# Crystals of space group R3m that contain platinum compared by volume per atom, density and formation energy

The 11 crystals of space group R3m that contain platinum in this table are compared by volume per atom, density and formation energy. The calculations used PET-OMAD-S and were run in UPET 0.3.1. No calculation is involved in the mean atomic mass, which follows from the composition given by the formula. These calculations say nothing about whether each crystal can be made. Some of the crystals exist only on paper.

| crystal | volume per atom (Å³) | mean atomic mass (u) | density (g/cm³) | formation energy (eV/atom) |
|---|---|---|---|---|
| PdPtTe2 | 22.17 | 139 | 10.4 | -0.268 |
| BaZnGaPt | 23.84 | 117 | 8.1 | -0.571 |
| Ti4PdPt3SiSn3 | 18.63 | 106 | 9.4 | -0.815 |
| Zn3Al2Pt3 | 15.74 | 104 | 11.0 | -0.460 |
| CaZnGaPt | 20.16 | 93 | 7.6 | -0.624 |
| Zn3Pt3Ge2 | 16.28 | 116 | 11.8 | -0.245 |
| PtGe4Te2Se3 | 21.95 | 98 | 7.4 | -0.154 |
| SrZnGaPt | 22.18 | 104 | 7.8 | -0.607 |
| Ti4PdPt3Si3Sn | 17.25 | 91 | 8.7 | -0.863 |
| Cu3AgPt | 13.35 | 99 | 12.3 | -0.001 |
| Zn3Pt3Sn2 | 18.72 | 127 | 11.3 | -0.199 |

Of the crystals listed, BaZnGaPt has the largest volume per atom, 23.84 Å³, and Cu3AgPt has the smallest, 13.35 Å³. Sorted by volume per atom, the crystals fall roughly into the reverse order by density. A larger volume per atom usually comes with a lower density. Compare BaZnGaPt (volume per atom 23.84 Å³, density 8.1 g/cm³) with PtGe4Te2Se3 (volume per atom 21.95 Å³, density 7.4 g/cm³). The volume per atom is larger for BaZnGaPt, but the density is higher, contrary to the tendency. Why is BaZnGaPt denser than PtGe4Te2Se3 when its atoms occupy more space? Because its atoms are heavier on average (117 u against 98 u), and density is the mean atomic mass divided by the volume per atom. The tendency is also broken by PdPtTe2 and CaZnGaPt. Although the volume per atom of PdPtTe2 is larger, at 22.17 Å³ against 20.16 Å³, its density of 10.4 g/cm³ is higher than the 7.6 g/cm³ of CaZnGaPt. Compared with CaZnGaPt, PdPtTe2 has more volume per atom and nevertheless a higher density. This is explained by the mean atomic mass, which is 139 u for PdPtTe2 and 93 u for CaZnGaPt. In the ratio of mass to volume, the mass difference dominates.